### Crystals that contain vanadium: Poisson's ratio and formation energy

The table below lists the Poisson's ratio and formation energy of 17 crystals that contain vanadium, calculated with PET-OMAD-S in UPET 0.3.1.

```
crystal     structure  Poisson's ratio  formation energy (eV/atom)
HfV3Si4            Pm            0.253                     -0.5503
V3Rh12Sb        Im-3m            0.259                     -0.3717
TaNb3V2C6        C2/m            0.263                     -0.5660
TaVN2            Pmm2            0.217                     -1.3281
V3W             Fm-3m            0.425                     -0.0513
NbVC2            Imma            0.270                     -0.5146
VMoSi4           C2/m            0.187                     -0.5748
HfTi2VSi8          Pm            0.224                     -0.5894
HfV2SiC4         P3m1            0.322                     -0.0117
TiTa2VC4         C2/m            0.254                     -0.7255
NbVC2           Fd-3m            0.268                     -0.5323
NbV3SiC3         Immm            0.305                     -0.0746
ZrTiVN3          I4mm            0.272                     -1.6254
VMo4Si10       I4/mmm            0.186                     -0.5896
ZrTaV4     I2_12_12_1            0.427                     -0.0132
VRh12Sb3        Im-3m            0.294                     -0.3003
TiVMo            Imma            0.368                      0.2604
```

Of the crystals in the table, TiVMo has the highest formation energy (0.2604 eV/atom) and ZrTiVN3 the lowest formation energy (-1.6254 eV/atom). As the Poisson's ratio becomes higher, the formation energy mostly becomes higher too, with some exceptions. ZrTiVN3 and HfV3Si4 go against this tendency. The Poisson's ratio is higher for ZrTiVN3 (0.272) than for HfV3Si4 (0.253), whereas the formation energy of ZrTiVN3, -1.6254 eV/atom, is lower than that of HfV3Si4, -0.5503 eV/atom. TiTa2VC4 and VMoSi4 also go against the trend. The Poisson's ratio of TiTa2VC4 is higher than that of VMoSi4 (0.254 and 0.187 respectively), but the formation energy of TiTa2VC4, at -0.7255 eV/atom, is lower than the -0.5748 eV/atom found for VMoSi4. With a Poisson's ratio of 0.268, NbVC2 (Fd-3m) is very close to ZrTiVN3 (0.272), but the formation energy differs markedly between the two (-0.5323 eV/atom against -1.6254 eV/atom).